### Calculated maximum gap near the Fermi level, substitution energy and change in volume per atom of tin-doped crystals

We report the maximum gap near the Fermi level, substitution energy and change in volume per atom of 11 tin-doped crystals. The values were obtained from PBEsol calculations in VASP 6.6.1.

| crystal | crystal structure | defect | max. gap near the Fermi level (eV) | substitution energy (eV) | change in volume (%) |
|---|---|---|---|---|---|
| Ga4GeO8 | C2/m | Sn-doped, cell of 26 atoms | 1.7 | 2.1 | 5.295 |
| MgAlInO4 | R3m | Sn-doped, cell of 28 atoms | 1.8 | 5.2 | 4.835 |
| ScAlGa2O6 | R3 | Sn-doped, cell of 40 atoms | 3.3 | 3.0 | 3.201 |
| AlGaO3 | R32 | Sn-doped, cell of 40 atoms | 3.3 | 3.3 | 2.978 |
| MgZnO2 | P3m1 | Sn-doped, cell of 36 atoms | 1.2 | 1.5 | 2.969 |
| BaAl2Si2O8 | P-3 | Sn-doped, cell of 39 atoms | 4.0 | 5.3 | 2.870 |
| SiB3 | Imma | Sn-doped, cell of 32 atoms | 1.0 | 1.0 | 2.453 |
| GaN | Cmc2_1 | Sn-doped, −1.2% biaxial strain in the (11-20) plane, cell of 32 atoms | 1.6 | 3.2 | 1.696 |
| Si | diamond | Sn-doped, cell of 54 atoms | 0.4 | 0.6 | 1.089 |
| AlInCdO4 | R3m | Sn-doped, +1.5% biaxial strain in the (0001) plane, cell of 28 atoms | 0.7 | 0.3 | 0.585 |
| CaMg2Bi2 | P-3m1 | Sn-doped, cell of 30 atoms | 0.5 | 0.8 | -0.535 |

Crystals with a higher substitution energy tend to have a larger maximum gap near the Fermi level as well. A departure from this pattern appears for Sn-doped MgAlInO4 and Sn-doped ScAlGa2O6. The substitution energy is higher for Sn-doped MgAlInO4 (5.2 eV) than for Sn-doped ScAlGa2O6 (3.0 eV), yet the maximum gap near the Fermi level is smaller for Sn-doped MgAlInO4 (1.8 eV) than for Sn-doped ScAlGa2O6 (3.3 eV). Sn-doped BaAl2Si2O8 shows the highest substitution energy, 5.3 eV. At the other end, Sn-doped AlInCdO4 has the lowest substitution energy, 0.3 eV.